## Calculated density of states near the Fermi level, surface energy and net spin moment per atom of films with (110) faces

Below are the density of states near the Fermi level, surface energy and net spin moment per atom of 12 films with (110) faces, each obtained from a PBEsol calculation in FLEUR.

| crystal | crystal structure | film | DOS within 0.2 eV of the Fermi level (states/eV per atom) | surface energy (J/m²) | net moment per atom (μB) |
|---|---|---|---|---|---|
| FeCo(110) | CsCl type | 11.9 Å | 0.661 | 2.658 | 2.22 |
| EuS(110) | rock salt | 12.1 Å | 1.395 | 1.055 | 3.48 |
| FeCoNi2(110) | Pmmm | 6.0 Å | 0.940 | 2.363 | 1.44 |
| AlFe(110) | CsCl type | 10.3 Å | 0.977 | 2.262 | 0.61 |
| NiPt(110) | P4/mmm | 5.7 Å | 1.730 | 2.468 | 0.52 |
| GaFe3(110) | Fm-3m | 8.0 Å | 0.944 | 2.260 | 1.67 |
| TiCrN2(110) | P4/mmm | 8.3 Å | 0.496 | 1.415 | 0.65 |
| Co3Ni(110) | P4/mmm | 6.9 Å | 1.196 | 2.890 | 1.48 |
| FeNi2Pt(110) | Pmmm | 6.3 Å | 1.016 | 2.083 | 1.19 |
| FeCoPt2(110) | Pmmm | 8.7 Å | 0.973 | 2.052 | 1.40 |
| MnRh2Sn(110) | Heusler | 8.8 Å | 0.589 | 1.652 | 1.10 |
| FeNiPt2(110) | Pmmm | 6.5 Å | 1.070 | 2.037 | 1.13 |

Range of the surface energy: from 1.055 J/m² for EuS(110) to 2.890 J/m² for Co3Ni(110). No trend links the surface energy to the density of states near the Fermi level among the listed crystals. The mean surface energy is 2.491 J/m² among the 4 crystals that contain cobalt and 1.904 J/m² among the others.